Below are the band gaps for 9 crystals of space group C2/m, calculated with mTASK as implemented in VASP. Before these calculations, all structures had been relaxed with r2SCAN. The mean atomic mass does not depend on the calculations at all, as it is fixed by the formula.

| crystal | mean atomic mass (u) | band gap (eV) |
|---|---|---|
| Ga3WMo2O12 | 43 | 0.0 |
| RbCr5S8 | 43 | 0.6 |
| Ba5SeS4 | 89 | 4.2 |
| Mg2HgC3N6 | 31 | 2.1 |
| Mg2Ge3 | 53 | 0.0 |
| TiSi3O8 | 22 | 3.0 |
| Cd2HgC3N6 | 45 | 1.9 |
| Si3SnO8 | 28 | 5.5 |
| Lu2Si2O7 | 47 | 8.0 |

The band gap does not follow the mean atomic mass in any clear way in this set. Splitting the table, the 3 crystals that contain silicon come to a mean band gap of 5.5 eV, and the others to 1.5 eV.